Computed volume per atom, lattice parameter c, density and band gap for crystals of space group C2/m that contain oxygen

For 7 crystals of space group C2/m that contain oxygen, the volume per atom, lattice parameter c, density and band gap were calculated with PBE+D3(BJ) using Quantum ESPRESSO, and the results are given in the following table.

```
crystal   volume per atom (Å³)  c (Å)  density (g/cm³)  band gap (eV)
LiPH2O2                  12.06  6.215            1.650           5.24
CaMgH4O4                  9.32  5.883            2.360           4.14
MgZnH4O4                  8.03  5.521            3.261           3.04
MgCdH4O4                  9.02  5.885            3.770           2.42
HgBiO2                   19.38  6.585            9.460           1.13
LiO8                     10.45  4.212            2.383           0.00
BaBiO3                   16.76  6.235            7.812           0.00
```

The density and the band gap generally moved in opposite directions: a higher density mostly went with a smaller band gap. One exception was MgCdH4O4, whose density of 3.770 g/cm³ was higher than the 2.383 g/cm³ of LiO8, while its band gap, 2.42 eV, was larger than that of LiO8, 0.00 eV.